The band gap and effective electron mass of 15 crystals of four elements were computed at the LDA level with GPAW. The table below collects the results. These calculations started from structures that had already been relaxed with r2SCAN. The mean atomic mass required no calculation. It was determined from the formula of each crystal.

```
crystal      structure  mean atomic mass (u)  band gap (eV)  electron mass (mₑ)
ZnPbSeS           P3m1                    96           0.52               0.643
CsRbCd2Br6       Fm-3m                    92           0.50               0.129
Cs2SnBr4Cl2     I4/mmm                    86           1.38               0.418
InAg2BSe4          I-4                    82           0.33               0.067
ZnCd5SeS5           P2                    72           0.83               0.092
CsScTl2F6         I4/m                    70           3.86               0.527
ZnBeSi2As4       I-42m                    54           0.33               0.155
MgZnSeS           P3m1                    50           1.60               0.164
CsZnAs3O6           R3                    47           2.81               0.952
Mg3ZnCd4O8          P1                    45           0.71               0.182
KMg2InS4         I-42m                    41           2.07               0.271
Rb2NaRhF6        Fm-3m                    41           1.76               1.806
BaZrAl2O6        I-42m                    38           2.94               2.038
LiMg2InS4        I-42m                    37           2.48               0.284
NaH3SeO5            Cc                    18           3.79               0.618
```

Of all entries, the effective electron mass of BaZrAl2O6 was largest (2.038 mₑ), and that of InAg2BSe4 was smallest (0.067 mₑ). A larger effective electron mass generally went together with a larger band gap. One exception was ZnPbSeS: its effective electron mass was larger than that of KMg2InS4 (0.643 mₑ against 0.271 mₑ), yet its band gap was smaller (0.52 eV against 2.07 eV). The comparison of Rb2NaRhF6 with CsScTl2F6 gave another exception. Rb2NaRhF6 had the larger effective electron mass, at 1.806 mₑ against 0.527 mₑ, and yet its band gap was smaller, at 1.76 eV against 3.86 eV. Of the entries, 4 contain oxygen. Their mean effective electron mass was 0.947 mₑ, compared with 0.414 mₑ for the others.